**How gallium-doped crystals that contain carbon compare in change in volume per atom, distance to the site's neighbours and maximum gap near the Fermi level**

The table below lists the change in volume per atom, distance to the site's neighbours and maximum gap near the Fermi level of 7 gallium-doped crystals that contain carbon, all calculated with PBEsol in GPAW 26.7.0.

| crystal | crystal structure | defect | change in volume (%) | mean distance to neighbours (Å) | max. gap near the Fermi level (eV) |
|---|---|---|---|---|---|
| SiGeSn2C4 | P-4m2 | Ga-doped, cell of 32 atoms | −1.313 | 2.0684 | 1.135 |
| SnC | zinc blende | Ga-doped, cell of 32 atoms | −1.228 | 2.0895 | 0.879 |
| Si7Ge6C | R3 | Ga-doped, cell of 28 atoms | 0.452 | 2.4190 | 0.361 |
| GeC | P3m1 | Ga-doped, cell of 30 atoms | 0.467 | 2.0383 | 1.661 |
| TiSiC2 | P6_3mc | Ga-doped, cell of 32 atoms | 0.811 | 2.0536 | 1.009 |
| SiC | Amm2 | Ga-doped, +3% biaxial strain in the (001) plane, cell of 32 atoms | 0.838 | 2.1116 | 0.428 |
| Si5SnC6 | Cm | Ga-doped, cell of 24 atoms | 1.807 | 2.0193 | 0.966 |

Sort the crystals by distance to the site's neighbours, and their maximum gaps near the Fermi level mostly run the other way. Compare Ga-doped SiGeSn2C4 with Ga-doped Si5SnC6. The distance to the site's neighbours is larger for Ga-doped SiGeSn2C4, 2.0684 Å against 2.0193 Å, and still the maximum gap near the Fermi level of Ga-doped SiGeSn2C4 is larger: 1.135 eV against 0.966 eV. The maximum gap near the Fermi level ranges from 0.361 eV for Ga-doped Si7Ge6C up to 1.661 eV for Ga-doped GeC.